**Computed lattice parameter a, density, formation energy and net spin moment per atom of crystals of space group P-62m**

For 6 crystals of space group P-62m, the lattice parameter a, density, formation energy and net spin moment per atom were obtained from WC calculations carried out in GPAW, and the results are compiled below.

```
crystal	a (Å)	density (g/cm³)	formation energy (eV/atom)	net moment per atom (μB)
FeNiP	5.73	7.529	-0.545	0.40
FeNiAs	5.98	8.681	-0.161	0.48
FeNiSb	6.25	8.971	0.098	0.68
Fe6SiGe2	6.45	7.875	-0.212	1.34
Fe6SiSn2	6.75	8.187	-0.005	1.38
Fe6Ge2B	6.25	8.133	-0.219	1.38
```

As a general tendency, crystals whose density is higher also have a higher formation energy. One counterexample is found in FeNiAs, whose density is higher than that of Fe6SiSn2 (8.681 g/cm³ against 8.187 g/cm³) while its formation energy is lower (-0.161 eV/atom against -0.005 eV/atom). The formation energies range from -0.545 eV/atom for FeNiP to 0.098 eV/atom for FeNiSb. The formation energy increases monotonically in the series FeNiP -0.545 eV/atom, FeNiAs -0.161 eV/atom, FeNiSb 0.098 eV/atom, which differs only in one element taken from successive periods of the same group.